We report the volume per atom and band gap of 13 crystals that contain gallium. All values were obtained from r2SCAN calculations performed with VASP 6.6.1.

| crystal | structure | volume per atom (Å³) | band gap (eV) |
|---|---|---|---|
| NaGaTe2 | I-42d | 33.827 | 2.0 |
| AlGa4InN6 | P3 | 11.854 | 2.2 |
| Ga5Tl3C6 | Pm | 15.635 | 0.0 |
| V3GaCo4 | I4/mmm | 11.889 | 0.0 |
| GaIn3Te2S2 | F222 | 29.060 | 0.2 |
| AlGa4Sb5 | Imm2 | 28.999 | 0.7 |
| MgGaAu | P-62m | 17.632 | 0.0 |
| NaGa4 | I4/mmm | 19.520 | 0.0 |
| Y6AlGaC2 | Fm-3m | 23.122 | 0.0 |
| Al2GaSb2N | P3m1 | 23.089 | 0.0 |
| CsRb3Ga4S8 | C2 | 29.567 | 3.6 |
| Ga6InN7 | R3m | 12.008 | 1.1 |
| Ga4As2PN | I-4 | 18.707 | 0.8 |

Of all entries, NaGaTe2 shows the largest volume per atom, 33.827 Å³, whereas the volume per atom of AlGa4InN6, 11.854 Å³, is the smallest. For the crystals listed, the band gap shows no evident dependence on the volume per atom. The mean volume per atom is 16.415 Å³ for the 4 crystals that contain nitrogen and 23.250 Å³ for all others. AlGa4InN6 and V3GaCo4 are almost identical in volume per atom, with 11.854 Å³ and 11.889 Å³, but differ markedly in band gap: 2.2 eV against 0.0 eV.

Whether all of these crystals can actually be made is not determined by calculations of this type, and some exist only in theory.